### Lattice parameter a, effective hole mass and maximum zone-centre phonon frequency without LO shift of crystals of space group P-6m2 that contain nitrogen

Listed below are 8 crystals of space group P-6m2 that contain nitrogen together with their lattice parameter a, effective hole mass and maximum zone-centre phonon frequency without LO shift. All values were calculated with PBE+D3(BJ) using VASP 6.6.1.

| crystal | a (Å) | hole mass (mₑ) | max. phonon at Γ, no LO shift (cm⁻¹) |
|---|---|---|---|
| B4PN3 | 2.7217 | 0.077 | 1659 |
| B2PN | 2.9111 | 0.107 | 1347 |
| AlBN2 | 2.8683 | 1.659 | 1232 |
| AlGaB2N4 | 2.9076 | 0.549 | 1171 |
| AlBPN | 3.1608 | 1.001 | 1022 |
| GaBPN | 3.1990 | 0.242 | 965 |
| AlBAsN | 3.2540 | 0.154 | 947 |
| AlGa5N6 | 3.2039 | 1.706 | 784 |

Among the listed crystals, the maximum zone-centre phonon frequency without LO shift is highest for B4PN3, at 1659 cm⁻¹, and lowest for AlGa5N6, at 784 cm⁻¹. When the crystals are compared by lattice parameter a, those with the larger values are mostly found to have a lower maximum zone-centre phonon frequency without LO shift. An exception is found for B2PN and AlBN2: the lattice parameter a of B2PN is larger (2.9111 Å against 2.8683 Å), yet its maximum zone-centre phonon frequency without LO shift is higher (1347 cm⁻¹ against 1232 cm⁻¹). The 5 crystals that contain aluminium have a mean maximum zone-centre phonon frequency without LO shift of 1031 cm⁻¹, the others one of 1324 cm⁻¹.